I have now computed mean nearest-neighbour distance, formation energy and density for 15 crystals that contain silicon with PBEsol, running CP2K, and the results are collected in the following table. Unlike the other columns, the mean atomic mass needs no calculation beyond the formula.

```
crystal,structure,mean atomic mass (u),mean nearest-neighbour distance (Å),formation energy (eV/atom),density (g/cm³)
BaSr2CdSiGe4,Cm,82.6,2.8145,-0.43,5.2
LaRh2Si2,I4/mmm,80.2,2.5674,-1.07,7.7
Hf3Rh3Si2Ge,P-6,108.1,2.5615,-1.00,11.4
SiGe9,R3m,68.2,2.4665,0.01,4.8
SiGe3,P-4m2,61.5,2.4447,0.02,4.5
Si7Sn,P-43m,39.4,2.4074,0.09,3.0
ZrNi6Si6,P6/mmm,47.1,2.3752,-0.64,6.5
CoNi3Si2Ge2,P4mm,54.6,2.3510,-0.31,7.4
TiNbSiC,R3m,45.2,2.2718,-0.66,5.6
Ta3Si4Ge2C5,Cm,61.5,1.9809,0.07,8.2
Si2GeN4,Imma,26.4,1.8386,-0.75,4.9
SiGeN2O,Cm,28.9,1.7221,-1.12,3.7
SnSiO4,Cc,35.1,1.6908,-1.93,3.7
SiGeO4,Cm,27.5,1.6628,-2.12,2.5
SiO2,P3_121,20.0,1.6297,-2.77,2.7
```

I see a general tendency for a larger mean nearest-neighbour distance to go with a higher mean atomic mass. The trend fails for Si7Sn and Ta3Si4Ge2C5. Si7Sn leads in mean nearest-neighbour distance, 2.4074 Å to 1.9809 Å, and yet its mean atomic mass of 39.4 u is lower than the 61.5 u of Ta3Si4Ge2C5. BaSr2CdSiGe4 comes out with the largest mean nearest-neighbour distance in the table, 2.8145 Å, while the smallest mean nearest-neighbour distance, 1.6297 Å, belongs to SiO2.